Calculated gap between filled and empty levels and maximum atomic spin moment for point defects in crystals that contain gallium

This memo covers 12 point defects in crystals that contain gallium. For each, gap between filled and empty levels and maximum atomic spin moment were calculated with HSEsol, using VASP. The crystal structures were relaxed beforehand with r2SCAN.

| crystal | crystal structure | defect | gap between filled and empty levels (eV) | max. spin moment of an atom (μB) |
|---|---|---|---|---|
| Sc2GaInO6 | R3 | Sc vacancy (site 2 of 2), cell of 39 atoms | 1.421 | 0.689 |
| MgScGaO4 | Imma | Mg vacancy, cell of 27 atoms | 1.417 | 0.439 |
| Al2Ga3N5 | R3m | Al vacancy (site 2 of 2), cell of 39 atoms | 1.245 | 0.561 |
| Sc2AlGaO6 | R3 | Sc vacancy (site 2 of 2), cell of 39 atoms | 1.157 | 0.642 |
| Ti2GaCuO6 | R3 | Co-doped, cell of 40 atoms | 1.128 | 2.526 |
| AlGaO3 | R32 | Al vacancy, cell of 39 atoms | 1.070 | 0.600 |
| GaCuHg2Se4 | I-4 | Ni-doped, cell of 40 atoms | 0.378 | 1.459 |
| RbHf2GaO6 | P4/mmm | Ga-on-Hf antisite, cell of 30 atoms | 0.319 | 0.358 |
| GaAl3N4 | Cm | Cd-doped, cell of 32 atoms | 0.235 | 0.252 |
| AlGa2InAs4 | P-4m2 | As vacancy (next to 2 Ga and 2 In), cell of 63 atoms | 0.230 | 0.094 |
| GaAs | wurtzite | Sb-doped, cell of 36 atoms | 0.191 | 0.000 |
| Al3Ga4Sb7 | R3m | Sb-on-Ga antisite (site 4 of 4), cell of 42 atoms | 0.000 | 0.001 |

Crystals with a larger gap between filled and empty levels mostly have a larger maximum atomic spin moment as well. The Mg vacancy in MgScGaO4 and Ni-doped GaCuHg2Se4 do not fit. With 1.417 eV against 0.378 eV, the Mg vacancy in MgScGaO4 has the larger gap between filled and empty levels. Its maximum atomic spin moment, 0.439 μB, is nonetheless smaller than that of Ni-doped GaCuHg2Se4, 1.459 μB. Co-doped Ti2GaCuO6 has the largest maximum atomic spin moment in the table, at 2.526 μB. Sb-doped GaAs has the smallest, at 0.000 μB.